The table below lists the mean nearest-neighbour distance, formation energy and density of states near the Fermi level of 6 crystals that contain rubidium, calculated with PBEsol in VASP.

```
crystal    structure  mean nearest-neighbour distance (Å)  formation energy (eV/atom)  DOS within 0.2 eV of the Fermi level (states/eV per atom)
RbP3C5          Amm2                                 1.75                       0.713                                                      0.114
RbB3C5          Amm2                                 1.64                       0.159                                                      0.183
RbInPbP2       P-4m2                                 2.90                      -0.043                                                      0.327
RbLiAu2       P4/mmm                                 2.89                      -0.199                                                      0.208
RbScRu2O6      I-42m                                 2.04                      -1.607                                                      0.597
RbKCu2F6       Fm-3m                                 2.18                      -2.099                                                      0.328
```

The highest density of states near the Fermi level in the table belongs to RbScRu2O6 (0.597 states/eV per atom), whereas the lowest density of states near the Fermi level is found for RbP3C5 (0.114 states/eV per atom). In general, the density of states near the Fermi level is lower where the formation energy is higher. Against this tendency, RbInPbP2 has a higher formation energy than RbLiAu2 (-0.043 eV/atom and -0.199 eV/atom) but a higher density of states near the Fermi level (0.327 states/eV per atom and 0.208 states/eV per atom).